Calculated density and lattice parameter a for crystals of space group P-42m that contain tellurium

For 6 crystals of space group P-42m that contain tellurium, the table reports the density and lattice parameter a, computed at the PBE level in VASP. The column of mean atomic mass is computed from composition, not from the calculations. Calculations of this kind do not show whether all of these crystals can be made. Some of them exist only on paper.

```
crystal     density (g/cm³)  mean atomic mass (u)  a (Å)
Cu2AuAsTe4            6.558                 113.7  6.140
Ga2CoTe4              5.551                 101.3  5.964
Ga2NiTe4              5.685                 101.2  5.799
Ga2FeTe4              5.386                 100.8  5.975
Zn4TeSe2O             5.396                  70.4  5.562
Zn4TeSeO2             5.616                  62.5  5.367
```

Within the table, the lattice parameter a is largest for Cu2AuAsTe4, at 6.140 Å, and smallest for Zn4TeSeO2, at 5.367 Å. A larger lattice parameter a goes, for most of the crystals, with a higher mean atomic mass. One case that departs from this is Ga2FeTe4, whose lattice parameter a of 5.975 Å exceeds the 5.964 Å of Ga2CoTe4, while its mean atomic mass of 100.8 u is lower than the 101.3 u of Ga2CoTe4.